# Tungsten-doped crystals: calculated maximum atomic spin moment and gap between filled and empty levels

What follows is a table of 7 tungsten-doped crystals with their maximum atomic spin moment and gap between filled and empty levels, each value calculated with HSE06 in VASP. For the structures, I took the ones previously relaxed with r2SCAN.

| crystal | crystal structure | defect | max. spin moment of an atom (μB) | gap between filled and empty levels (eV) |
|---|---|---|---|---|
| LaTaO4 | P2_1/c | W-doped, cell of 24 atoms | 0.7 | 1.1 |
| Ba2TaBiO6 | R-3 | W-doped, cell of 40 atoms | 0.7 | 1.3 |
| SiN2 | Pa-3 | W-doped, cell of 48 atoms | 1.6 | 1.7 |
| ZrO2 | P4_2/nmc | W-doped, cell of 24 atoms | 1.6 | 2.5 |
| MgTaNbO6 | P-42_1m | W-doped, cell of 36 atoms | 0.5 | 0.3 |
| Cu2ZnSnSe4 | I-42m | W-doped, cell of 32 atoms | 1.5 | 0.4 |
| ZrSiO4 | I4_1/amd | W-doped, cell of 48 atoms | 1.6 | 1.2 |

Of all the crystals in the table, W-doped ZrO2 has the largest gap between filled and empty levels, at 2.5 eV, while W-doped MgTaNbO6 has the smallest, at 0.3 eV. The maximum atomic spin moment follows the gap between filled and empty levels fairly well, in the sense that crystals whose gap between filled and empty levels is larger mostly have a larger maximum atomic spin moment too. An example that does not follow the pattern is W-doped Ba2TaBiO6, whose gap between filled and empty levels of 1.3 eV exceeds the 0.4 eV of W-doped Cu2ZnSnSe4, while the maximum atomic spin moment of W-doped Ba2TaBiO6 (0.7 μB) is smaller than that of W-doped Cu2ZnSnSe4 (1.5 μB).